The table lists the density of states near the Fermi level and mean nearest-neighbour distance of 19 crystals that contain nickel, calculated with PBEsol in SIESTA 5.4.2.

| crystal | structure | DOS within 0.2 eV of the Fermi level (states/eV per atom) | mean nearest-neighbour distance (Å) |
|---|---|---|---|
| Ni3Pt | Pmmm | 1.59 | 2.469 |
| NiO | rock salt | 0.85 | 2.060 |
| LiNi2Sn | Heusler | 0.62 | 2.578 |
| Ni2Cu3Ag | Pm | 0.63 | 2.485 |
| InNi | P6/mmm | 0.52 | 2.617 |
| MnGaNi2 | Heusler | 0.67 | 2.479 |
| TaNi3 | Pmmn | 0.61 | 2.501 |
| Al2Ni | C2/m | 0.43 | 2.485 |
| TiNiSb | half-Heusler | 1.22 | 2.551 |
| Ni4Mo | I4/m | 1.02 | 2.500 |
| Co2NiPt | I4/mmm | 1.11 | 2.533 |
| Fe2Ni2O | Cmmm | 0.69 | 1.965 |
| Al4NiAg3 | R3 | 0.28 | 2.546 |
| InNi3 | Cu3Au type | 1.35 | 2.613 |
| Ni3Ag3Sn2 | P-6m2 | 0.63 | 2.728 |
| NiH3 | R-3c | 0.19 | 1.572 |
| CoNiCuPt | Pmmm | 1.40 | 2.554 |
| Ni3Se2 | R32 | 0.44 | 2.358 |
| NiCuO2 | I4_122 | 0.71 | 1.885 |

Values of mean nearest-neighbour distance range from 1.572 Å for NiH3 to 2.728 Å for Ni3Ag3Sn2. The data show no evident relation between the mean nearest-neighbour distance and the density of states near the Fermi level. With mean nearest-neighbour distance values of 2.578 Å and 2.551 Å, LiNi2Sn and TiNiSb are nearly matched, while their density of states near the Fermi level values of 0.62 states/eV per atom and 1.22 states/eV per atom are not.